Elastic constant C12 and elastic constant C44 of crystals of space group Fm-3m

I ran MACE-MPA-0 calculations in MACE 0.3.16 for 11 crystals of space group Fm-3m, and the table collects their elastic constant C12 and elastic constant C44.

| crystal | C12 (GPa) | C44 (GPa) |
|---|---|---|
| FeIr7 | 259.2 | 248 |
| YScAl2O6 | 115.7 | 122 |
| GaPt7 | 209.7 | 80 |
| Ba2YNbO6 | 76.3 | 59 |
| Mg7Ta | 44.8 | 45 |
| Ca2RuH6 | 25.2 | 38 |
| ZrZnF6 | 37.4 | 17 |
| Cs2KScH6 | 6.8 | 12 |
| Rb2PtH6 | 20.1 | 8 |
| Cs2WCl6 | 3.2 | 4 |
| NaGa3 | 37.9 | 4 |

I see a general tendency for a higher elastic constant C12 to go with a higher elastic constant C44. One exception is NaGa3: its elastic constant C12 is higher than that of Cs2KScH6 (37.9 GPa against 6.8 GPa), yet its elastic constant C44 is lower (4 GPa against 12 GPa).